### The shear modulus, net spin moment per atom and degree of spin polarisation near the Fermi level of crystals that contain cobalt

Calculations with LDA in VASP 6.6.1 supplied the shear modulus, net spin moment per atom and degree of spin polarisation near the Fermi level of the 6 crystals that contain cobalt shown in the table.

<table>
<tr><th>crystal</th><th>shear modulus (GPa)</th><th>net moment per atom (μB)</th><th>degree of spin polarisation (%)</th></tr>
<tr><td>CoAg (WC type)</td><td>57</td><td>0.80</td><td>76</td></tr>
<tr><td>FeCoRuSi (F-43m)</td><td>103</td><td>1.06</td><td>47</td></tr>
<tr><td>MnCo2Si (Heusler)</td><td>119</td><td>1.25</td><td>41</td></tr>
<tr><td>FeCo3 (Cu3Au type)</td><td>157</td><td>0.64</td><td>27</td></tr>
<tr><td>FeCo2Ni (P4/mmm)</td><td>116</td><td>1.42</td><td>18</td></tr>
<tr><td>CoRh (Pmmn)</td><td>122</td><td>0.83</td><td>8</td></tr>
</table>

The shear modulus is highest for FeCo3, with 157 GPa, and lowest for CoAg, with 57 GPa. As the shear modulus increases, the degree of spin polarisation near the Fermi level tends to decrease. MnCo2Si has a higher shear modulus than FeCo2Ni (119 GPa against 116 GPa), yet its degree of spin polarisation near the Fermi level is higher, at 41 % against 18 %.